**Formation energies in crystals that contain tellurium**

The following table contains calculated formation energies for 14 crystals that contain tellurium. The calculations used PBE+D3(BJ) as implemented in VASP 6.6.1. The column of mean atomic mass depends only on the formula of each crystal, not on the calculations.

| crystal | structure | formation energy (eV/atom) | mean atomic mass (u) |
|---|---|---|---|
| Ti2WMoTe3Se4S | Pm | -0.64 | 92.2 |
| SnTeSe | P-3m1 | -0.15 | 108.4 |
| VW3Te2Se6 | P3m1 | -0.45 | 111.0 |
| In2TeSe | R3m | -0.36 | 109.1 |
| ZrTeSe | P3m1 | -1.11 | 99.3 |
| Re4TeSe3S4 | P3m1 | -0.19 | 103.1 |
| Zr3TeSe4S | P3m1 | -1.32 | 83.2 |
| Ta2Nb2Te3S5 | Cm | -0.85 | 90.9 |
| Al2TeSe | R3m | -0.44 | 65.1 |
| Tl4TeSeC2 | R3m | 0.86 | 131.0 |
| InSbTe3 | C2/m | -0.18 | 123.9 |
| ZrTeSe | R3m | -0.98 | 99.3 |
| MoTeSe | R3m | -0.45 | 100.8 |
| TiVTe2S2 | P3m1 | -0.79 | 69.7 |

Tl4TeSeC2 has the highest formation energy in the table, 0.86 eV/atom. The lowest value, -1.32 eV/atom, belongs to Zr3TeSe4S. The formation energy and the mean atomic mass tend to increase together across the table. Contrary to this tendency, the mean atomic mass of Al2TeSe (65.1 u) is lower than that of ZrTeSe (P3m1) (99.3 u), even though the formation energy of Al2TeSe (-0.44 eV/atom) is higher than that of ZrTeSe (P3m1) (-1.11 eV/atom). Another exception concerns Re4TeSe3S4 and VW3Te2Se6. The formation energy of Re4TeSe3S4, -0.19 eV/atom, is higher than that of VW3Te2Se6, -0.45 eV/atom, yet the mean atomic mass of Re4TeSe3S4, 103.1 u, is lower than that of VW3Te2Se6, 111.0 u. The mean formation energy is -1.14 eV/atom for the 3 crystals that contain zirconium and -0.33 eV/atom for the rest.